**Outward shift of the neighbours and maximum shift of a host atom in point defects in crystals that contain germanium**

The table lists the outward shift of the neighbours and maximum shift of a host atom of 8 point defects in crystals that contain germanium, calculated with r2SCAN in VASP.

```
crystal   crystal structure                                                       defect  mean outward shift of neighbours (Å)  max. shift of a host atom (Å)
Si6Ge5Sn                 Cm                   Si vacancy (site 3 of 6), cell of 23 atoms                                -0.217                           0.51
K3AuGe4                Pmmn                                 Au vacancy, cell of 31 atoms                                 0.009                           0.21
Ge2PbC3                P3m1            Pb-on-Ge antisite (site 2 of 2), cell of 24 atoms                                 0.159                           0.17
Pd6Si2Ge              P-62m                  Pd vacancy (11-fold site), cell of 26 atoms                                 0.006                           0.16
TiSiGe                 Fdd2                                 Ti vacancy, cell of 35 atoms                                -0.040                           0.15
Si2Ge                  Imm2           Ge-on-Si antisite (next to 4 Si), cell of 30 atoms                                 0.035                           0.04
Si3Ge3C2               P3m1  Si-on-Ge antisite (next to 1 Ge and 3 Si), cell of 32 atoms                                -0.028                           0.03
W2Si3Ge                P2/m                          Si-on-Ge antisite, cell of 24 atoms                                -0.023                           0.03
```

In this table the outward shift of the neighbours and the maximum shift of a host atom show no clear relation. Of the crystals listed, the Pb-on-Ge antisite in Ge2PbC3 has the largest outward shift of the neighbours (0.159 Å) and the Si vacancy in Si6Ge5Sn the smallest (-0.217 Å).